### Crystals of space group Pnma that contain oxygen, with calculated band gap and net spin moment per atom

The table below gives band gap and net spin moment per atom for 17 crystals of space group Pnma that contain oxygen, calculated with PBE using VASP 6.6.1.

| crystal | band gap (eV) | net moment per atom (μB) |
|---|---|---|
| GdScO3 | 3.19 | 1.40 |
| LuCrO3 | 1.30 | 0.60 |
| YCrO3 | 1.17 | 0.60 |
| LaCrO3 | 0.86 | 0.60 |
| MnO2 | 0.80 | 0.00 |
| NaMnAsO4 | 0.75 | 0.71 |
| CaMnO3 | 0.58 | 0.60 |
| LiVAsO5 | 0.38 | 0.12 |
| NaFeAsO4 | 0.16 | 0.57 |
| LaFeO3 | 0.00 | 0.66 |
| BiFeO3 | 0.00 | 0.76 |
| V2O3 | 0.00 | 0.63 |
| YTiO3 | 0.00 | 0.20 |
| CdCoO3 | 0.00 | 0.27 |
| VSO5 | 0.00 | 0.14 |
| SrRuO3 | 0.00 | 0.40 |
| LaVO3 | 0.00 | 0.40 |

GdScO3 has the largest net spin moment per atom in the table, at 1.40 μB. The smallest net spin moment per atom belongs to MnO2, at 0.00 μB. Within this set, there is no clear link between net spin moment per atom and band gap.